The table lists the ionisation energy, minimum direct gap and electron affinity of 12 films that contain phosphorus, calculated with PBE0@PBE in GPAW. All structures were taken from prior relaxations with r2SCAN.

```
crystal           crystal structure                    film  ionisation energy (eV)  minimum direct gap (eV)  electron affinity (eV)
AlGaIn2P4(010)                   Cm                   6.1 Å                   6.181                    2.048                    4.23
Al3As2P(110)                      –  12 Å, P at the surface                   6.161                    2.890                    3.82
Al2SbP(11-20)                   R3m                  12.4 Å                   5.559                    2.337                    3.70
Al4SbAs2P(11-20)               P3m1                  10.2 Å                   5.663                    2.522                    3.33
Ag3PS4(100)                  Pmn2_1                  15.1 Å                   6.737                    3.455                    3.28
AlIn2AsP2(010)                   Cm                   4.1 Å                   6.289                    3.351                    3.01
BPS4(100)                       I-4                   7.9 Å                   6.498                    3.858                    2.82
Mg3P2(111)                    Pn-3m                  13.9 Å                   4.998                    2.707                    2.29
BaCd2P2(10-11)                P-3m1                   6.9 Å                   4.303                    2.329                    1.97
Ba2TlPCl2(11-20)              P-6m2                   8.9 Å                   3.590                    1.902                    1.70
K4HgP2(11-20)                  R-3m                  11.2 Å                   3.520                    1.857                    1.67
Sr3P4(010)                     Fdd2                   4.3 Å                   3.948                    2.720                    1.23
```

The minimum direct gap mostly rose with the ionisation energy across the table. AlGaIn2P4(010) and Sr3P4(010) went against this tendency. AlGaIn2P4(010) had the higher ionisation energy (6.181 eV against 3.948 eV), yet its minimum direct gap (2.048 eV) was smaller than that of Sr3P4(010) (2.720 eV).